Calculated formation energy, mean nearest-neighbour distance and band gap are given for 14 crystals that contain magnesium. The calculations used LDA and were run in VASP. LDA generally gives band gaps below the measured ones. Calculations of this type do not show that all of these crystals can be made. Some have not been made and exist only on paper.

| crystal | formation energy (eV/atom) | mean nearest-neighbour distance (Å) | band gap (eV) |
|---|---|---|---|
| CaMg2 (I4/mmm) | -0.07 | 3.15 | 0.00 |
| Mg5Au (R32) | -0.21 | 2.96 | 0.00 |
| Mg2CdAg (Heusler) | -0.20 | 2.87 | 0.00 |
| MgTaPt2 (P4/mmm) | -0.78 | 2.76 | 0.00 |
| MgCuHg (Imma) | -0.11 | 2.67 | 0.00 |
| Mg3SiTe (Pmmm) | -0.17 | 2.61 | 0.00 |
| Mg3SeS2 (P3m1) | -1.42 | 2.44 | 2.65 |
| MgSiP2 (Pna2_1) | -0.43 | 2.30 | 1.69 |
| SrMgNb2O6 (P4/mmm) | -2.91 | 2.15 | 0.00 |
| MgZnO2 (Fd-3m) | -2.38 | 2.09 | 2.95 |
| MgZn5O6 (P3m1) | -1.94 | 1.95 | 1.04 |
| MgHgPd2O4 (C2/m) | -1.00 | 1.94 | 0.00 |
| Mg3Cu5O8 (Pm) | -1.51 | 1.92 | 0.00 |
| MgHfAl2O6 (R32) | -3.42 | 1.89 | 3.86 |

There is a tendency for the formation energy to be higher in crystals whose mean nearest-neighbour distance is larger, with some exceptions. A counterexample is Mg5Au against MgCuHg: its mean nearest-neighbour distance is larger (2.96 Å against 2.67 Å), but its formation energy of -0.21 eV/atom is lower than the -0.11 eV/atom of MgCuHg. CaMg2 has the largest mean nearest-neighbour distance in this set (3.15 Å). The smallest value is that of MgHfAl2O6 (1.89 Å).